**Calculated distance to the site's neighbours and density of states near the Fermi level for point defects in crystals that contain nickel**

Listed here are 16 point defects in crystals that contain nickel together with their distance to the site's neighbours and density of states near the Fermi level, which were obtained from r2SCAN calculations in VASP.

| crystal | crystal structure | defect | mean distance to neighbours (Å) | DOS within 0.4 eV of the Fermi level (states/eV per atom) |
|---|---|---|---|---|
| Al6CoNi | P-6m2 | 16.7% Zn | 2.3849 | 0.19 |
| CoNiSi4 | R-3m | 25% Ge | 2.3575 | 0.19 |
| Al4Ni3Pt | R3 | 25% Ga | 2.6894 | 0.25 |
| Co3NiSi4 | R3 | 12.5% Al | 2.5493 | 0.28 |
| NiPtSi2 | P4mm | Ag-doped, cell of 32 atoms | 2.5814 | 0.30 |
| Al2CoNi4Si3 | Amm2 | 12.5% Ag | 2.6760 | 0.35 |
| Co2NiPtSi4 | Pm | 25% Al | 2.4916 | 0.36 |
| Al2NiAgRu | I4mm | Ir-doped, cell of 25 atoms | 2.6759 | 0.39 |
| AlNi | CsCl type | Ru-doped, cell of 32 atoms | 2.5198 | 0.44 |
| NiSbS | P2_13 | As-doped, cell of 24 atoms | 2.4189 | 0.46 |
| ZrNi2Si2 | I4/mmm | Ta-doped, cell of 25 atoms | 2.9498 | 0.56 |
| TiNiSi | Pnma | 25% Ga | 2.5214 | 0.59 |
| Fe3Co2Ni | P4/mmm | 16.7% Cu, −3% biaxial strain in the (001) plane | 2.4753 | 0.66 |
| Ni2Ir3RuSi3 | P3m1 | Al-doped, cell of 36 atoms | 2.6436 | 0.66 |
| Ni3Sn | P6_3/mmc | As-doped, cell of 24 atoms | 2.5586 | 0.74 |
| NiMo | P4/mmm | 25% W, +1.6% biaxial strain in the (001) plane | 2.6428 | 0.94 |

No clear relation between the distance to the site's neighbours and the density of states near the Fermi level is apparent in this table. At the upper end of the range of distance to the site's neighbours lies Ta-doped ZrNi2Si2 with 2.9498 Å, and at the lower end CoNiSi4 with 25% Ge with 2.3575 Å. A mean distance to the site's neighbours of 2.4891 Å is found for the 6 entries that contain cobalt, while the remaining entries give 2.6202 Å.